### Computed volume per atom and formation energy of crystals of space group P2_1/m

For 9 crystals of space group P2_1/m, the volume per atom and formation energy given here were obtained from calculations with SevenNet-0, performed in SevenNet. The mean atomic mass requires no calculation of the crystal, since it is fixed by the chemical formula.

| crystal | volume per atom (Å³) | formation energy (eV/atom) | mean atomic mass (u) |
|---|---|---|---|
| Li2SiSnCO7 | 12.3 | −2.0246 | 24 |
| K2SiSnCO7 | 16.2 | −2.0233 | 29 |
| Na2SiSnCO7 | 13.8 | −2.0108 | 26 |
| In2O3 | 12.6 | −1.5013 | 56 |
| ZrHfCN | 12.5 | −1.4072 | 74 |
| ZrHfSi2 | 17.5 | −0.8920 | 81 |
| HfTiSi2 | 16.2 | −0.8160 | 71 |
| PdPtSiGe | 16.0 | −0.5714 | 101 |
| NiPtGe2 | 15.2 | −0.4160 | 100 |

The values of the formation energy span the interval between −2.0246 eV/atom, found for Li2SiSnCO7, and −0.4160 eV/atom, found for NiPtGe2. In general, the formation energy tends to be higher where the mean atomic mass is higher. One deviation concerns K2SiSnCO7 and Na2SiSnCO7. The mean atomic mass is higher for K2SiSnCO7, at 29 u against 26 u, but the formation energy of K2SiSnCO7, −2.0233 eV/atom, is lower than that of Na2SiSnCO7, −2.0108 eV/atom.